**Young's modulus, minimum optical phonon frequency and Poisson's ratio for a set of crystals of three elements**

For 20 crystals of three elements, the table gives Young's modulus, minimum optical phonon frequency and Poisson's ratio as calculated with PBEsol in VASP.

```
crystal            Young's modulus (GPa)  min. optical phonon at Γ (cm⁻¹)  Poisson's ratio
NiAsSe (P2_13)                       161                              100           0.2772
TiCo6W (P-6m2)                       365                              132           0.2808
Li9P2N (R-3m)                         45                              −96           0.2821
K2GeF6 (P-3m1)                        34                               75           0.3130
K2PtH6 (Fm-3m)                        24                              112           0.2743
NbVN2 (P-6m2)                        576                              254           0.2180
GaCo3N (Pm-3m)                       281                              139           0.3063
Ta2WMo (Immm)                        231                              147           0.3487
CaPbF4 (R-3m)                         77                               87           0.3427
TlAgS (Pnma)                          32                               24           0.3270
Y2GaAg (P4/mmm)                       89                               97           0.2971
Al6CuW (P4/mmm)                       78                               46           0.3913
MgTlBi (P4/nmm)                       28                               33           0.3529
Mn2MoSi (Heusler)                    333                              206           0.3050
Na2SnO3 (Cmcm)                        70                              106           0.3058
LuSc3N4 (P-43m)                      116                              166           0.3657
Mg3ZnSe4 (C2/m)                      105                               70           0.2450
GaBO3 (R-3c)                         273                              215           0.2749
Rb2TiCl6 (Fm-3m)                      19                               43           0.2723
B2PN (P3m1)                          445                              266           0.1653
```

B2PN has the highest minimum optical phonon frequency, 266 cm⁻¹, and Li9P2N the lowest, −96 cm⁻¹. As a rule, where the minimum optical phonon frequency is higher, the Young's modulus is higher too. K2PtH6 and Al6CuW run against this: K2PtH6 has the higher minimum optical phonon frequency (112 cm⁻¹ against 46 cm⁻¹), yet its Young's modulus is lower (24 GPa against 78 GPa). In this table a negative frequency stands for an imaginary one, which means the structure is not stable in this form.